# Calculated band gaps for crystals that contain silicon

We calculated the band gaps of 8 crystals that contain silicon with GFN1-xTB, using tblite 0.8.0, and collect the values below. All crystals entered the calculations in structures previously relaxed with PBE. No calculation was needed for the mean atomic mass, which follows from the formula.

```
crystal     structure  band gap (eV)  mean atomic mass (u)
Si5GeN8           I-4           4.70                 23.22
Si6GeC7         I-4m2           1.97                 23.23
Si7SnC8            Cm           2.32                 25.71
Si10GeSn           Cm           0.24                 39.35
TaSi4C5           R3m           0.00                 35.33
Si7Ge3C4          R3m           0.00                 33.04
HfSi5Ge2C4       Pmm2           0.00                 42.68
HfSi6C7           R3m           1.51                 30.79
```

Si5GeN8 and Si6GeC7 nearly match in mean atomic mass (23.22 u and 23.23 u). In band gap they are clearly apart, with 4.70 eV for Si5GeN8 and 1.97 eV for Si6GeC7. In most pairs of crystals, the one with the higher mean atomic mass has the smaller band gap. An exception appears between Si10GeSn (mean atomic mass 39.35 u, band gap 0.24 eV) and Si7Ge3C4 (mean atomic mass 33.04 u, band gap 0.00 eV). The mean atomic mass is higher for Si10GeSn, but its band gap is larger.